This file covers 7 crystals of four elements. Their elastic constant C44 and minimum optical phonon frequency are results of calculations with SevenNet-0 in SevenNet, not measured values.

```
crystal,structure,C44 (GPa),min. optical phonon at Γ (cm⁻¹)
TaNbVN3,P-6,70,77.3
In2Co2NiAu,P3m1,11,47.2
LuYV2O8,I-4,49,109.6
BaNbMnP2,I-4m2,28,68.5
Ba4TlCdSn2,R-3m,5,11.8
Ti2Ta2NbRu5,P4/mmm,36,33.6
Cs2Sr2BrCl5,I4/mmm,6,-46.6
```

Across the table, the elastic constant C44 mostly rises with the minimum optical phonon frequency, though not in every case. One case that departs from this is In2Co2NiAu, whose minimum optical phonon frequency of 47.2 cm⁻¹ exceeds the 33.6 cm⁻¹ of Ti2Ta2NbRu5, while its elastic constant C44 of 11 GPa is lower than the 36 GPa of Ti2Ta2NbRu5. Of the crystals listed, TaNbVN3 has the highest elastic constant C44 (70 GPa) and Ba4TlCdSn2 the lowest (5 GPa). Of the crystals listed, 3 contain niobium. Their mean elastic constant C44 is 45 GPa, against 18 GPa for the remainder. The table reports imaginary phonon frequencies as negative values. A structure with one or more of these is not stable in the form listed.